## Calculated band gap and maximum zone-centre phonon frequency without LO shift of crystals that contain potassium

This section records the band gap and maximum zone-centre phonon frequency without LO shift calculated for 6 crystals that contain potassium. All values came from PBEsol calculations carried out in Quantum ESPRESSO 7.5.

```
crystal,structure,band gap (eV),"max. phonon at Γ, no LO shift (cm⁻¹)"
K3BaSe2Br,P4/mmm,1.010,139
K3BaSe2I,P4/mmm,1.016,157
K3BaSe2Cl,P4/mmm,1.054,162
K2NaGaAs2,Ibam,0.898,223
K5AgS3,P-62m,1.152,259
KCu4S3,P4/mmm,0.000,299
```

The largest band gap in the table was that of K5AgS3 (1.152 eV), and the smallest was that of KCu4S3 (0.000 eV). The band gap and the maximum zone-centre phonon frequency without LO shift did not appear to be related in any clear way for these crystals.

The calculations said nothing about whether all of these crystals could be made. Several of them had only been proposed on paper.